For 7 films with (010) faces I calculated the work function and mean nearest-neighbour distance with PBE in the unnamed plane-wave code. The results are in the table that follows.

<table>
<tr><th>crystal</th><th>crystal structure</th><th>film</th><th>work function (eV)</th><th>mean nearest-neighbour distance (Å)</th></tr>
<tr><td>NbMo(010)</td><td>Cmmm</td><td>4.6 Å</td><td>4.4</td><td>2.613</td></tr>
<tr><td>Ni2PtIrSi2Ge2(010)</td><td>–</td><td>12 Å, Ir at the surface</td><td>4.8</td><td>2.357</td></tr>
<tr><td>Fe5Co(010)</td><td>Cmmm</td><td>6.0 Å</td><td>4.8</td><td>2.443</td></tr>
<tr><td>NiGe(010)</td><td>Pnma</td><td>3.5 Å</td><td>4.8</td><td>2.389</td></tr>
<tr><td>Pd2W10Si15Ge3(010)</td><td>–</td><td>12 Å, Pd at the surface</td><td>4.6</td><td>2.567</td></tr>
<tr><td>SiGe2Sn3C6(010)</td><td>Cm</td><td>5.1 Å</td><td>4.8</td><td>1.888</td></tr>
<tr><td>AuPtGe4Sn4(010)</td><td>–</td><td>12 Å, Ge at the surface</td><td>4.3</td><td>2.760</td></tr>
</table>

I find the largest mean nearest-neighbour distance for AuPtGe4Sn4(010), 2.760 Å, and the smallest mean nearest-neighbour distance for SiGe2Sn3C6(010), 1.888 Å. Work function and mean nearest-neighbour distance broadly move in opposite directions. Most crystals with a larger work function have a smaller mean nearest-neighbour distance.